In the table that follows, 8 sheets that contain tellurium are listed together with their band gap and mean nearest-neighbour distance. These values were not measured but calculated, with PW91 in SIESTA 5.4.2.

```
crystal,band gap (eV),mean nearest-neighbour distance (Å)
InBi2SbTe6,0.61,3.053
Bi2Sb2Te4SeS,0.94,2.963
Bi2Sb2Te3Se3,0.75,2.956
BiSbTe2S,0.97,2.952
SbAsTe2Se,0.65,2.912
InSbTeSe2,0.69,2.865
SbAsTeSe2,0.72,2.831
Mg2SnTeSe6,0.85,2.661
```

Of all the crystals listed, InBi2SbTe6 had the largest mean nearest-neighbour distance and Mg2SnTeSe6 the smallest. The band gap and the mean nearest-neighbour distance did not show any clear connection here.